For this part of the report, 10 crystals of three elements were calculated with PET-OMat-S in UPET, and their transverse speed of sound, maximum zone-centre phonon frequency without LO shift and Poisson's ratio are given in the table.

| crystal | structure | transverse speed of sound (km/s) | max. phonon at Γ, no LO shift (cm⁻¹) | Poisson's ratio |
|---|---|---|---|---|
| TaWC2 | P4/mmm | 3.3 | 587 | 0.289 |
| GaIn5As6 | Cm | 2.2 | 221 | 0.273 |
| HfSiGe | F222 | 3.0 | 317 | 0.223 |
| Co2AuSn | P4/mmm | 2.2 | 223 | 0.312 |
| Co2GeP | P-6m2 | 2.9 | 326 | 0.335 |
| ZrFe2Ge2 | I4/mmm | 2.6 | 339 | 0.351 |
| Mn4Co3Pt | P4/mmm | 2.8 | 295 | 0.329 |
| Ta2NbN3 | Pmc2_1 | 3.8 | 666 | 0.258 |
| ZrRuSi2 | Pmn2_1 | 2.9 | 394 | 0.347 |
| Al4InN5 | Immm | 5.4 | 746 | 0.223 |

Crystals with a higher transverse speed of sound tended to have a higher maximum zone-centre phonon frequency without LO shift as well. An exception to this was HfSiGe: its transverse speed of sound (3.0 km/s) was higher than that of ZrFe2Ge2 (2.6 km/s), but its maximum zone-centre phonon frequency without LO shift (317 cm⁻¹) was lower than that of ZrFe2Ge2 (339 cm⁻¹).